This table covers 11 films with (110) faces. It shows work function and density of states near the Fermi level. Each value is an r2SCAN+rVV10 result from VASP 6.6.1. Structure relaxation was done separately, with r2SCAN.

| crystal | crystal structure | film | work function (eV) | DOS within 0.2 eV of the Fermi level (states/eV per atom) |
|---|---|---|---|---|
| TiFe(110) | CsCl type | 4.1 Å | 4.4 | 1.3 |
| ScAg(110) | CsCl type | 14.4 Å | 3.8 | 0.9 |
| AlRu(110) | CsCl type | 16.8 Å | 4.9 | 0.8 |
| SnAs(110) | rock salt | 4.0 Å | 5.1 | 0.7 |
| TiVCN(110) | P4/mmm | 6.2 Å | 3.6 | 0.6 |
| TiAlRu2(110) | P4/mmm | 8.5 Å | 4.7 | 0.6 |
| TiTaSi4(110) | F222 | 8.3 Å | 4.3 | 0.5 |
| LiPd2Ge(110) | Heusler | 10.6 Å | 4.2 | 0.4 |
| LiPd2Sn(110) | Heusler | 8.9 Å | 4.3 | 0.4 |
| ZrTiCN(110) | P4/mmm | 6.7 Å | 3.0 | 0.3 |
| CdO(110) | rock salt | 6.6 Å | 5.1 | 0.1 |

Compare density of states near the Fermi level with work function. No clear pattern emerges in this table. The 5 crystals that contain titanium have a mean work function of 4.0 eV. The others average 4.6 eV.